The table lists the elastic constant C33 and bulk modulus of 16 crystals of space group P3m1 that contain nitrogen, calculated with MACE-MPA-0 in MACE 0.3.16.

| crystal | C33 (GPa) | bulk modulus (GPa) |
|---|---|---|
| Hf2Nb3VN6 | 329.59 | 263.9 |
| AlGa2N3 | 369.30 | 161.8 |
| Ga3AlN4 | 353.18 | 160.5 |
| TiCr3Mo4N8 | 684.83 | 357.6 |
| TaNbN2 | 301.81 | 226.9 |
| AlIn3P3N | 139.62 | 78.4 |
| In6Sb2P3N | 94.40 | 56.9 |
| HfNbCrN3 | 362.89 | 266.3 |
| MgGeN2 | 266.52 | 129.1 |
| AlGaIn6N8 | 240.66 | 128.8 |
| AlGaPN | 206.04 | 95.4 |
| AlIn3Sb3N | 79.47 | 46.6 |
| TiMoCN | 551.37 | 317.4 |
| AlIn3As3N | 119.22 | 67.3 |
| CdGeN2 | 301.87 | 117.8 |
| HfTiVN3 | 404.44 | 244.5 |

- In most cases, the higher the bulk modulus, the higher the elastic constant C33.
- Compared with AlGa2N3, Hf2Nb3VN6 has a higher bulk modulus (263.9 GPa versus 161.8 GPa) and yet a lower elastic constant C33 (329.59 GPa versus 369.30 GPa).
- Along AlIn3P3N 78.4 GPa, AlIn3As3N 67.3 GPa, AlIn3Sb3N 46.6 GPa, where one element moves down its group, each step brings a drop in bulk modulus.
- The bulk modulus is highest for TiCr3Mo4N8, at 357.6 GPa, and lowest for AlIn3Sb3N, at 46.6 GPa.